Below are the minimum optical phonon frequency, Young's modulus and transverse speed of sound of 9 crystals of four elements. The values are results of PET-OMat-S calculations carried out with UPET.

```
crystal      structure  min. optical phonon at Γ (cm⁻¹)  Young's modulus (GPa)  transverse speed of sound (km/s)
MgCd2Te2S         Imm2                               35                   39.4                              1.78
NiCuSbAs          P3m1                               99                   78.7                              1.93
Mg2ZnCdSe4        P3m1                               32                   46.3                              2.03
Hf2TiTaSi4        Pmmm                              -26                  123.6                              2.29
AlGa5Sb4As2         Cm                               43                   76.2                              2.47
TiAlCoPt          Pmmm                               72                  177.6                              2.62
Mn2Ni3Pd2Pt       Pmm2                              104                  193.9                              2.63
AlRhRuMo          P4mm                              132                  285.7                              3.40
HfTi2NbN4         C2/m                               88                  339.5                              3.98
```

The minimum optical phonon frequency ranges from -26 cm⁻¹ for Hf2TiTaSi4 to 132 cm⁻¹ for AlRhRuMo. A higher Young's modulus usually goes together with a higher minimum optical phonon frequency in this table. One exception is Hf2TiTaSi4. Its Young's modulus is higher than that of MgCd2Te2S (123.6 GPa against 39.4 GPa), but its minimum optical phonon frequency, -26 cm⁻¹, is lower than that of MgCd2Te2S, 35 cm⁻¹. A negative number in the column of phonon frequencies stands for an imaginary frequency. Such a frequency means that this form of the structure is not stable.